# Calculated mean nearest-neighbour distance and surface energy of films that contain germanium

Using LAMMPS 22 Jul 2025 at the rigid-ion Morse level, we have calculated the mean nearest-neighbour distance and surface energy of 13 films that contain germanium. The results are collected in the table below.

```
crystal	crystal structure	film	mean nearest-neighbour distance (Å)	surface energy (J/m²)
ZrGeO4(010)	Cmmm	13.5 Å	1.92	2.14
BaGeO3(001)	P2_12_12_1	19.3 Å	1.89	0.49
Ti2GeSnO8(001)	Immm	9.8 Å	1.88	1.76
ZrGe2O6(10-11)	P-31m	12.4 Å	1.86	1.96
CaLi2GeO4(100)	I-42m	12.8 Å	1.86	1.17
GeSnO4(001)	P2_1/c	9.8 Å	1.84	2.06
GeO2(101)	rutile	9.7 Å	1.83	2.14
ZnGeO3(10-11)	R-3	8.2 Å	1.81	1.88
MgGeO3(100)	C2/m	12.4 Å	1.79	0.71
SiGeO4(100)	Cmmm	15.3 Å	1.79	2.00
TiGeO4(100)	P-42_1m	4.6 Å	1.79	1.91
Li2GeO3(100)	Cmc2_1	9.7 Å	1.78	0.73
Si3GeO8(010)	Cmmm	9.1 Å	1.75	1.95
```

The mean nearest-neighbour distance is largest for ZrGeO4(010), at 1.92 Å, and smallest for Si3GeO8(010), at 1.75 Å. The data provide no clear evidence of a correlation between the surface energy and the mean nearest-neighbour distance.